### Computed band gaps for crystals of space group R3m that contain tin

For 8 crystals of space group R3m that contain tin, the band gaps have been calculated with optB88-vdW, using VASP 6.6.1. The results are collected in the table below. Structural relaxation had been carried out in advance with PBE, and the resulting geometries were used as given. The mean atomic mass is included for reference. It is obtained from the formula and does not depend on the calculations.

| crystal | mean atomic mass (u) | band gap (eV) |
|---|---|---|
| SnPbTe3 | 142 | 0.00 |
| SiSn | 73 | 0.27 |
| ZnSnN2 | 53 | 0.00 |
| GeSnSe2 | 87 | 0.35 |
| GeSn2C | 81 | 0.00 |
| SnPbSeS | 109 | 0.17 |
| NiSnAs2 | 82 | 0.00 |
| GeSnTeSe | 99 | 0.46 |

A distinction can be drawn between the 3 crystals that contain selenium, with a mean band gap of 0.33 eV, and the rest, with 0.05 eV. The data do not show any evident connection between the mean atomic mass and the band gap.